Calculations with r2SCAN in the unnamed code gave the outward shift of the neighbours, gap between filled and empty levels, maximum shift of a host atom and defect formation energy of 9 point defects in crystals that contain sodium. These values are collected in the table.

| crystal | crystal structure | defect | mean outward shift of neighbours (Å) | gap between filled and empty levels (eV) | max. shift of a host atom (Å) | defect formation energy (eV) |
|---|---|---|---|---|---|---|
| NaLiNb2O6 | R3 | Li vacancy, cell of 39 atoms | 0.12 | 0.00 | 0.15 | 5.427 |
| NaCNO | R3m | Na vacancy, cell of 51 atoms | 0.35 | 0.00 | 0.46 | 5.151 |
| NaCdSb | Pnma | Na vacancy, cell of 23 atoms | -0.03 | 0.00 | 0.10 | 1.568 |
| Na4Mg4Sb3P | Cm | Na vacancy (site 4 of 4), cell of 47 atoms | -0.06 | 0.00 | 0.29 | 1.851 |
| Na3LiAl4O8 | C2 | Al vacancy (site 1 of 3), cell of 31 atoms | 0.37 | 0.19 | 0.47 | 12.983 |
| Na7Al3O8 | P-1 | Al vacancy (site 1 of 3), cell of 35 atoms | 0.30 | 0.32 | 0.68 | 12.332 |
| NaSb | P2_1/c | Na-on-Sb antisite (site 2 of 2), cell of 32 atoms | 0.17 | 0.47 | 0.50 | 1.549 |
| NaMgF3 | Pnma | F vacancy (4-fold site), cell of 39 atoms | 0.00 | 1.23 | 0.07 | 7.185 |
| NaCoO2 | R-3m | O vacancy, cell of 27 atoms | -0.04 | 1.46 | 0.05 | 4.370 |

The table shows no clear relation between the maximum shift of a host atom and the gap between filled and empty levels.